Volume per atom and density of crystals of space group P-62m

The calculations cover 10 crystals of space group P-62m. They were run with LDA in VASP. The table collects the resulting volume per atom and density. With LDA, calculated volumes usually fall a little short of measured ones. The densities are then a little too high.

```
crystal     volume per atom (Å³)  density (g/cm³)
K5TeCl3                     43.1              1.8
CaCdPb                      25.8              7.7
CaCdSn                      24.6              6.1
CaCdGe                      21.5              5.8
Zr6TiTe2                    20.8              7.5
YInPt                       20.6             10.7
Pd2Ge                       14.4             11.0
Cu2Ge                       13.3              8.3
TaNb5N6                     10.5              9.6
Hf3Ti2MoN6                  10.2             11.0
```

In CaCdGe 5.8 g/cm³, CaCdSn 6.1 g/cm³, CaCdPb 7.7 g/cm³, one element moves down its group. At each step the density increases. Crystals with a larger volume per atom mostly have a lower density. This is a tendency, not a strict rule. One exception is CaCdPb against CaCdGe. CaCdPb has the larger volume per atom (25.8 Å³ against 21.5 Å³). Yet its density is higher: 7.7 g/cm³ against 5.8 g/cm³. Why is CaCdPb denser than CaCdGe? Not because its atoms are packed closer, since they are not. The cause is mass: 119.90 u on average for CaCdPb, 75.04 u for CaCdGe. Density divides mean atomic mass by volume per atom. The larger mass wins.